This table covers 10 crystals that contain calcium. It gives their net spin moment per atom and band gap on the k-point mesh, calculated with PBE+U. The program was VASP. A gap below 0.1 eV counts as zero. Mean atomic mass comes from the chemical formula alone, not from the calculations.

| crystal | mean atomic mass (u) | net moment per atom (μB) | gap on the k-point mesh (eV) |
|---|---|---|---|
| CaMnGe2O7 (Ama2) | 32.02 | 0.273 | 0.94 |
| CaYMn2O6 (Pmn2_1) | 33.49 | 0.700 | 0.00 |
| CaNi3Sn4O12 (Im-3) | 44.15 | 0.300 | 1.43 |
| Sr3Ca3V5O15 (P1) | 33.76 | 0.269 | 0.73 |
| CaV3Rh4O12 (Im-3) | 39.83 | 0.296 | 0.00 |
| CaV2NiO7 (Pmmn) | 28.42 | 0.182 | 0.00 |
| CaMnCO5 (Cm) | 23.38 | 0.375 | 0.00 |
| Rb2Ca2FeO4 (C2/m) | 41.21 | 0.444 | 1.29 |
| CaVSb2O6 (R3) | 43.05 | 0.100 | 1.31 |
| CaYCr2O6 (Pmn2_1) | 32.90 | 0.500 | 0.00 |

As a rule, the mean atomic mass is higher where the band gap on the k-point mesh is larger. The rule is not strict. Not every pair fits. For CaMnGe2O7 the band gap on the k-point mesh is 0.94 eV and the mean atomic mass is 32.02 u. For CaV3Rh4O12 they are 0.00 eV and 39.83 u. The mean atomic mass of CaMnGe2O7 is lower, although its band gap on the k-point mesh is larger.